Table of change in volume per atom and distance to the site's neighbours for point defects in crystals that contain silicon

This table lists change in volume per atom and distance to the site's neighbours for 11 point defects in crystals that contain silicon. All values were calculated with PET-OMat-S in UPET.

```
crystal     crystal structure                      defect  change in volume (%)  mean distance to neighbours (Å)
Sc5Si3               P6_3/mcm                      10% Ti                  −2.5                            2.781
Si5GeN8                   I-4   B-doped, cell of 28 atoms                  −2.4                            1.614
NbSi2                  I4/mmm  Mo-doped, cell of 27 atoms                  −1.0                            2.675
Si3Ge                    P3m1                    5.56% As                   0.0                            2.452
Si3N4                  P6_3/m                     3.12% O                   0.0                            1.815
TaSi2                  P6_222                    5.56% Ga                   0.7                            2.878
MgSiN2                   P3m1   C-doped, cell of 36 atoms                   0.7                            1.744
ZnCu2SiSe4             Pmn2_1  Ge-doped, cell of 32 atoms                   0.8                            2.434
Si5Ge3                  P-43m                       5% Sb                   2.0                            2.636
W3MoSi8                  P2/m                    12.5% As                   2.0                            2.670
Si3Ge3N8                  P-6                     12.5% O                   3.0                            1.942
```

The change in volume per atom ranges from −2.5 % for Sc5Si3 with 10% Ti to 3.0 % for Si3Ge3N8 with 12.5% O. No clear trend links distance to the site's neighbours and change in volume per atom in these data. Compare Mo-doped NbSi2 with Si5Ge3 with 5% Sb. Their distances to the site's neighbours nearly match, at 2.675 Å and 2.636 Å. Their changes in volume per atom do not, at −1.0 % and 2.0 %.